The bulk modulus and mean nearest-neighbour distance of crystals of space group P-4m2 that contain sulfur

The table below gives the bulk modulus and mean nearest-neighbour distance of 8 crystals of space group P-4m2 that contain sulfur. All values come from PET-OMAD-S calculations carried out in UPET 0.3.1.

| crystal | bulk modulus (GPa) | mean nearest-neighbour distance (Å) |
|---|---|---|
| ZnHgS2 | 67.3 | 2.385 |
| ZnCuS2 | 81.2 | 2.254 |
| Zn4Se3S | 65.2 | 2.398 |
| Cd4Se3S | 53.3 | 2.596 |
| Be2SeS | 83.6 | 2.140 |
| Hg4Se3S | 51.8 | 2.616 |
| CuInS2 | 73.0 | 2.335 |
| NaLi2AgS2 | 44.3 | 2.593 |

On the whole, the mean nearest-neighbour distance falls as the bulk modulus rises, although the trend admits exceptions. Compare Cd4Se3S with NaLi2AgS2. The bulk modulus of Cd4Se3S is higher (53.3 GPa against 44.3 GPa), while its mean nearest-neighbour distance is larger (2.596 Å against 2.593 Å). We see a steady fall in the bulk modulus when a single element moves down its group: Zn4Se3S 65.2 GPa, Cd4Se3S 53.3 GPa, Hg4Se3S 51.8 GPa. The bulk modulus spans a range from 44.3 GPa for NaLi2AgS2 to 83.6 GPa for Be2SeS.